For 14 point defects in crystals that contain aluminium, the distance to the site's neighbours and change in volume per atom were calculated with SevenNet-0+D3(BJ) using SevenNet. The results are given in the table below.

```
crystal     crystal structure                      defect  mean distance to neighbours (Å)  change in volume (%)
AlBN2                  Pmc2_1  Ge-doped, cell of 32 atoms                            1.879                   3.8
Y2Sc3AlN6                P3m1                      25% Ba                            2.705                   3.5
Al2CdS4                spinel                    12.5% As                            2.478                   2.2
AlN               zinc blende   C-doped, cell of 54 atoms                            1.922                   0.6
Al2GaInSe6                 P1                      25% Ti                            2.410                   0.4
Al4As3P                 P-43m  Zn-doped, cell of 32 atoms                            2.443                   0.1
Al2InN3                  P3m1                      25% Sn                            2.073                   0.1
Al3Ga4Sb7                 R3m  Si-doped, cell of 42 atoms                            2.627                  -0.1
Al2Ga3InN6              P-4m2  Sc-doped, cell of 48 atoms                            2.072                  -0.4
AlIn5Sb6                   Cm                      10% Cd                            2.793                  -0.6
Sc2AlInO6                  R3  Mo-doped, cell of 40 atoms                            2.168                  -0.7
AlGa2AsP2                P3m1  Si-doped, cell of 24 atoms                            2.339                  -1.1
Al3AsP2                    Cm                       25% S                            2.373                  -1.4
GaAl3As4                P-4m2  Ni-doped, cell of 32 atoms                            2.319                  -1.5
```

No clear relation between the distance to the site's neighbours and the change in volume per atom was found in this table. The change in volume per atom ranged from -1.5 % for Ni-doped GaAl3As4 to 3.8 % for Ge-doped AlBN2.